Listed are 11 crystals of space group P-1. For each, volume per atom and band gap were calculated with PBEsol, using GPAW.

| crystal | volume per atom (Å³) | band gap (eV) |
|---|---|---|
| Na4TiO4 | 14.04 | 3.37 |
| Rb4SiO4 | 19.87 | 2.73 |
| Na3Y3Se2S4 | 22.97 | 1.99 |
| SiGe2SnO8 | 9.70 | 1.78 |
| TaVO5 | 11.08 | 1.66 |
| WSnTe2Se2 | 27.99 | 0.00 |
| PbBiP12 | 18.33 | 0.00 |
| SrV2P4O14 | 12.29 | 0.00 |
| Ge2Sb2Te5 | 29.60 | 0.00 |
| Li9Al4 | 16.54 | 0.00 |
| FeCuPt2F12 | 12.77 | 0.00 |

Volume per atom ranges from 9.70 Å³ for SiGe2SnO8 to 29.60 Å³ for Ge2Sb2Te5. Across the listed crystals, volume per atom and band gap vary without a clear connection. For the 5 entries that contain oxygen, the mean volume per atom is 13.40 Å³. It is 21.37 Å³ for all other entries. Band gaps calculated with PBEsol are usually smaller than measured ones.